Density of states near the Fermi level and work function calculated for films with (11-20) faces

For 9 films with (11-20) faces we calculated the density of states near the Fermi level and work function with BLYP, using SIESTA. The results are collected in the table below. Structural relaxation had been performed separately, using PBEsol, before the properties were calculated.

| crystal | crystal structure | film | DOS within 0.2 eV of the Fermi level (states/eV per atom) | work function (eV) |
|---|---|---|---|---|
| CoCuSi4(11-20) | R-3m | 5.8 Å | 0.524 | 4.47 |
| Co2AsI(11-20) | P-6m2 | 7.2 Å | 1.224 | 3.96 |
| TaNbC2(11-20) | P-6m2 | 7.4 Å | 0.528 | 3.58 |
| PdPtBiSb(11-20) | P3m1 | 4.2 Å | 0.510 | 3.47 |
| RuMo(11-20) | WC type | 8.2 Å | 0.971 | 3.46 |
| Ti4C3N(11-20) | R-3m | 4.5 Å | 0.505 | 3.33 |
| HfMoN2(11-20) | P-6m2 | 7.4 Å | 0.696 | 3.32 |
| TiTaCN(11-20) | R3m | 6.1 Å | 0.445 | 3.20 |
| TaNbN(11-20) | P3m1 | 7.8 Å | 0.624 | 2.90 |

The data show no consistent trend linking the density of states near the Fermi level to the work function. Values of the density of states near the Fermi level range from 0.445 states/eV per atom for TiTaCN(11-20) to 1.224 states/eV per atom for Co2AsI(11-20). Separating the table into the 3 crystals that contain carbon and the others gives mean densities of states near the Fermi level of 0.493 states/eV per atom and 0.758 states/eV per atom respectively. PdPtBiSb(11-20) and RuMo(11-20) have almost the same work function (3.47 eV and 3.46 eV) but clearly different values of the density of states near the Fermi level (0.510 states/eV per atom and 0.971 states/eV per atom).